For 10 crystals that contain lanthanum, the elastic constant C44 and density of states near the Fermi level were computed with GPAW using r2SCAN. The values are collected in the table below. Unlike the other columns, the mean atomic mass requires no calculation, since it is fixed by the formula.

| crystal | structure | C44 (GPa) | mean atomic mass (u) | DOS within 0.2 eV of the Fermi level (states/eV per atom) |
|---|---|---|---|---|
| LaTl3 | Cu3Au type | 25.7 | 188.01 | 0.5 |
| LaPt2 | cubic Laves | 71.8 | 176.36 | 0.4 |
| LaTe | rock salt | 9.6 | 133.25 | 0.7 |
| LaIn | CsCl type | 40.3 | 126.86 | 0.5 |
| LaAg | CsCl type | 22.7 | 123.39 | 0.9 |
| LaSe | rock salt | 17.7 | 108.94 | 0.6 |
| LaS | rock salt | 24.2 | 85.48 | 0.6 |
| LaAlGe | I4_1md | 58.2 | 79.51 | 0.2 |
| LaAl3Ag2 | P6/mmm | 58.6 | 72.60 | 0.3 |
| LaAl3Pd2 | P6/mmm | 58.6 | 72.12 | 0.4 |

No crystal in the table exceeds LaPt2 in elastic constant C44 (71.8 GPa), and none falls below LaTe (9.6 GPa). A higher elastic constant C44 generally goes along with a lower density of states near the Fermi level in this table. The tendency is not without exceptions. Thus LaPt2 has a higher elastic constant C44 than LaAlGe (71.8 GPa against 58.2 GPa), yet its density of states near the Fermi level is higher: 0.4 states/eV per atom compared with 0.2 states/eV per atom. The series LaS 24.2 GPa, LaSe 17.7 GPa, LaTe 9.6 GPa descends one group of the periodic table, and the elastic constant C44 decreases steadily along it. Averaged over the 3 crystals that contain aluminium, the elastic constant C44 is 58.5 GPa, whereas the others average 30.3 GPa.